Density of states near the Fermi level and mean nearest-neighbour distance of crystals that contain sulfur

Below, 14 crystals that contain sulfur with their density of states near the Fermi level and mean nearest-neighbour distance, each value calculated at the LAK level in VASP.

| crystal | structure | DOS within 0.2 eV of the Fermi level (states/eV per atom) | mean nearest-neighbour distance (Å) |
|---|---|---|---|
| CdPbS2 | P4/mmm | 0.077 | 2.9158 |
| YS | rock salt | 0.453 | 2.7919 |
| SrSnS3 | cubic perovskite | 0.377 | 2.7197 |
| Sc2AsS | R-3m | 0.386 | 2.7024 |
| ZrS | NiAs type | 0.394 | 2.6717 |
| ZrS | rock salt | 0.688 | 2.6420 |
| KTaS3 | cubic perovskite | 0.230 | 2.6389 |
| GeSb2S4 | R-3m | 0.389 | 2.5387 |
| GeSnS4 | Cmmm | 0.059 | 2.4304 |
| V2SiAs2S2 | P-6m2 | 0.605 | 2.4114 |
| RuS2 | rutile | 0.383 | 2.3601 |
| V2SiP2S2 | P-6m2 | 0.432 | 2.3462 |
| VWCS | R3m | 0.762 | 2.2253 |
| CrSO6 | P4/mmm | 0.294 | 1.6679 |

Mean nearest-neighbour distance and density of states near the Fermi level show no clear relation in this table. ZrS (NiAs type) and ZrS (rock salt) have nearly the same mean nearest-neighbour distance (2.6717 Å and 2.6420 Å) but clearly different density of states near the Fermi level (0.394 states/eV per atom and 0.688 states/eV per atom). Mean density of states near the Fermi level: 0.600 states/eV per atom for the 3 crystals that contain vanadium, 0.339 states/eV per atom for the remaining ones.